Each of the 7 point defects in crystals that contain oxygen in the table has been treated with PBEsol+D3(BJ) in SIESTA, and the maximum gap near the Fermi level and maximum atomic spin moment given there are the results of these calculations. Before these calculations, all structures were relaxed with PBE.

| crystal | crystal structure | defect | max. gap near the Fermi level (eV) | max. spin moment of an atom (μB) |
|---|---|---|---|---|
| SiO2 | C2 | Ga-doped, cell of 24 atoms | 5.482 | 0.23 |
| Al2O3 | C2/m | Al vacancy (6-fold site), cell of 29 atoms | 4.456 | 0.52 |
| Mg5ZnO6 | C2/m | Mg vacancy (site 2 of 3), cell of 35 atoms | 3.409 | 0.29 |
| Al2Ga2SiO8 | Cm | Zn-doped, cell of 26 atoms | 2.889 | 0.20 |
| MgZnGe2O6 | R3 | Mg vacancy, cell of 39 atoms | 2.613 | 0.20 |
| MgZn3O4 | Pm | Mg vacancy, cell of 31 atoms | 1.438 | 0.30 |
| MgZnO2 | P3m1 | 11.1% Ag | 1.195 | 0.31 |

Across these crystals, maximum atomic spin moment and maximum gap near the Fermi level appear to vary independently of one another.